Here are the calculated band gaps of 8 crystals of space group Cm. Method: r2SCAN, run in VASP. Geometries were taken from an earlier relaxation with PBE+D3(BJ). The column with mean atomic mass needs no calculation. The formula fixes it.

| crystal | mean atomic mass (u) | band gap (eV) |
|---|---|---|
| ZrHf2Te3Se3 | 119 | 0.000 |
| Bi2Sb2Te2SeS3 | 109 | 0.497 |
| InCuI3Br | 106 | 0.363 |
| In6Te2Se3S | 101 | 0.922 |
| GaCuI3Br | 99 | 0.000 |
| AlCuI3Br | 92 | 0.866 |
| W2SeS3 | 90 | 0.986 |
| Sn2SeS3 | 69 | 1.258 |

Going down the group, the band gap goes up and down: AlCuI3Br 0.866 eV, GaCuI3Br 0.000 eV, InCuI3Br 0.363 eV. A higher mean atomic mass tends to go with a smaller band gap. The trend fails for Bi2Sb2Te2SeS3 and GaCuI3Br. Bi2Sb2Te2SeS3 has the higher mean atomic mass of the two, 109 u against 99 u. Still, its band gap is larger, at 0.497 eV against 0.000 eV.